### Films that contain silver compared by work function and density of states near the Fermi level

Here we collect calculated work function and density of states near the Fermi level for 7 films that contain silver. The calculations used r2SCAN+rVV10 and were run in VASP. Before these calculations, the structures were relaxed with a different method, PBE.

| crystal | crystal structure | film | work function (eV) | DOS within 0.2 eV of the Fermi level (states/eV per atom) |
|---|---|---|---|---|
| AgAuBi(111) | – | 8 Å, Ag at the surface | 4.6 | 0.44 |
| ScAg(110) | CsCl type | 9.7 Å | 3.8 | 0.97 |
| Mg4CdAg5(110) | P4/mmm | 4.8 Å | 3.9 | 0.45 |
| LiMg2Ag(110) | Heusler | 4.7 Å | 3.6 | 0.55 |
| CaAg(001) | Cmcm | 9.4 Å | 3.2 | 0.54 |
| Ag3Sn(100) | Pmmn | 9.8 Å | 4.6 | 0.25 |
| Li2AgSn(110) | F-43m | 9.3 Å | 4.3 | 0.39 |

ScAg(110) has the highest density of states near the Fermi level in the table (0.97 states/eV per atom), and Ag3Sn(100) the lowest (0.25 states/eV per atom). The density of states near the Fermi level and the work function tend to move in opposite directions here: a higher density of states near the Fermi level usually comes with a smaller work function. ScAg(110) and CaAg(001) go against this trend. ScAg(110) has the higher density of states near the Fermi level of the two (0.97 states/eV per atom against 0.54 states/eV per atom), yet its work function (3.8 eV) is larger than that of CaAg(001) (3.2 eV).